For 6 crystals that contain selenium, the band gap and effective electron mass given here come from PBE+D3(BJ)+U calculations run in VASP. The geometries were relaxed with PBEsol prior to these calculations. Values of mean atomic mass come from the chemical formula rather than from the calculations.

\begin{tabular}{lrrrr}
\hline
crystal & structure & band gap (eV) & mean atomic mass (u) & electron mass (mₑ) \\
\hline
ZnHgSiSe2S2 & C2 & 1.127 & 73.73 & 0.2 \\
ZnHgSiSe4 & I-4 & 1.157 & 87.13 & 0.1 \\
Zn6TeSe3S2 & P3m1 & 0.556 & 68.41 & 0.1 \\
ZnHgSiSe2S2 & P-4 & 1.225 & 73.73 & 0.2 \\
Mg7PbTe2Se6 & Amm2 & 1.844 & 69.15 & 0.6 \\
Mg7ZnTe2Se6 & Amm2 & 1.787 & 60.28 & 0.2 \\
\hline
\end{tabular}

The effective electron mass tends to follow the band gap: a larger band gap usually comes with a larger effective electron mass. The tendency does not hold for ZnHgSiSe4 and ZnHgSiSe2S2 (C2). With a larger band gap (1.157 eV against 1.127 eV), ZnHgSiSe4 still has a smaller effective electron mass (0.1 mₑ against 0.2 mₑ). The band gap ranges from 0.556 eV for Zn6TeSe3S2 to 1.844 eV for Mg7PbTe2Se6. For the 3 crystals that contain sulfur, the mean band gap comes to 0.969 eV, while the other crystals give 1.596 eV.